**Table of minimum optical phonon frequency, mean nearest-neighbour distance and maximum zone-centre phonon frequency without LO shift for crystals of space group Pmm2 that contain nitrogen**

Below are 8 crystals of space group Pmm2 that contain nitrogen with their minimum optical phonon frequency, mean nearest-neighbour distance and maximum zone-centre phonon frequency without LO shift. The values come from calculations with rVV10, run in the unnamed code.

```
crystal    min. optical phonon at Γ (cm⁻¹)  mean nearest-neighbour distance (Å)  max. phonon at Γ, no LO shift (cm⁻¹)
Al2In2P3N                            66.49                                 2.23                                   613
Ga2B2AsN3                           -90.99                                 1.73                                  1043
GaB3Sb2N2                          -530.97                                 1.71                                  1336
Al2B2AsN3                            30.04                                 1.70                                  1105
InB3As2N2                          -434.70                                 1.68                                  1473
GaB3As2N2                          -256.57                                 1.64                                  1378
AlB3As2N2                          -207.03                                 1.64                                  1339
AlGaB2N4                             28.13                                 1.55                                  1290
```

A higher maximum zone-centre phonon frequency without LO shift goes with a lower minimum optical phonon frequency in most cases here. One exception is GaB3As2N2 against GaB3Sb2N2. GaB3As2N2 has the higher maximum zone-centre phonon frequency without LO shift (1378 cm⁻¹ against 1336 cm⁻¹), but its minimum optical phonon frequency is higher: -256.57 cm⁻¹ against -530.97 cm⁻¹. The minimum optical phonon frequency ranges from -530.97 cm⁻¹ for GaB3Sb2N2 to 66.49 cm⁻¹ for Al2In2P3N. The minimum optical phonon frequency falls steadily in the series AlB3As2N2 -207.03 cm⁻¹, GaB3As2N2 -256.57 cm⁻¹, InB3As2N2 -434.70 cm⁻¹, in which one element moves down its group. Compare GaB3Sb2N2 and AlB3As2N2. Their maximum zone-centre phonon frequency without LO shift is almost equal (1336 cm⁻¹ and 1339 cm⁻¹), but their minimum optical phonon frequency is not (-530.97 cm⁻¹ and -207.03 cm⁻¹). Read negative values in the phonon table as imaginary frequencies. Any imaginary frequency marks the structure as unstable in this form.